What follows is a table of bulk modulus and mean nearest-neighbour distance for 11 crystals of space group Cm, all of it calculated with rigid-ion Morse in LAMMPS.

```
crystal      bulk modulus (GPa)  mean nearest-neighbour distance (Å)
MgZnSiO4                  118.7                                 1.72
Mg2GeSnO6                 125.1                                 1.87
MgZnAl4O8                 214.5                                 1.87
Mg2Ti3SnO10               159.6                                 1.91
Mg2ZrTi3O10               162.7                                 1.92
MgZn6O7                   146.9                                 1.96
MgZn4O5                   145.0                                 1.96
Mg2Zn5O7                  142.3                                 1.97
MgZnO2                    133.6                                 1.97
Mg2Zr3TiO10               161.1                                 2.00
CaZrO3                    107.3                                 2.12
```

The highest bulk modulus in the table belongs to MgZnAl4O8, at 214.5 GPa, and the lowest to CaZrO3, at 107.3 GPa. Knowing the mean nearest-neighbour distance of a crystal in this table does not help much in guessing its bulk modulus.